The table below lists the density, lattice parameter a and band gap of 8 crystals of space group P-4m2, calculated with vdW-DF-C09 in SIESTA.

| crystal | density (g/cm³) | a (Å) | band gap (eV) |
|---|---|---|---|
| Ni3Pt3Sn2 | 14.169 | 3.871 | 0.0 |
| Ni3Pt3As2 | 13.869 | 3.767 | 0.0 |
| Ni3Pt3P2 | 13.325 | 3.651 | 0.0 |
| ZrHfSe4 | 6.890 | 4.596 | 0.3 |
| In2SbN | 6.232 | 3.926 | 0.0 |
| ZrHfS4 | 5.489 | 4.362 | 0.7 |
| Zn2SeS | 4.846 | 3.882 | 1.8 |
| CsKCdSe2 | 4.241 | 4.943 | 0.8 |

Averaged over the 3 crystals that contain selenium, the band gap is 1.0 eV, compared with 0.1 eV for the remaining crystals. The band gap and the density tend to run in opposite directions: where the band gap is larger, the density is usually lower. The trend does not hold for every pair. ZrHfSe4 has the larger band gap (0.3 eV against 0.0 eV), yet its density is higher than that of In2SbN (6.890 g/cm³ against 6.232 g/cm³).